The band gaps given here for 6 crystals of space group P-3m1 that contain arsenic were obtained by calculation, using rSCAN as implemented in VASP. The geometries were not relaxed with the method used for the values here, but with r2SCAN. The column with the mean atomic mass is derived from the formula of each crystal rather than calculated.

```
crystal,band gap (eV),mean atomic mass (u)
SrHg2As2,0.0,127.7
SrCu2As2,0.0,72.9
LaAl2As2,0.0,68.5
SrCd2As2,0.6,92.5
Ba3As2S8,1.5,62.9
SrMg2As2,1.7,57.2
```

Crystals with a higher mean atomic mass mostly have a smaller band gap, though not in every case. Compare SrCd2As2 with LaAl2As2. Although SrCd2As2 has the higher mean atomic mass (92.5 u, against 68.5 u for LaAl2As2), its band gap of 0.6 eV is larger than the 0.0 eV of LaAl2As2.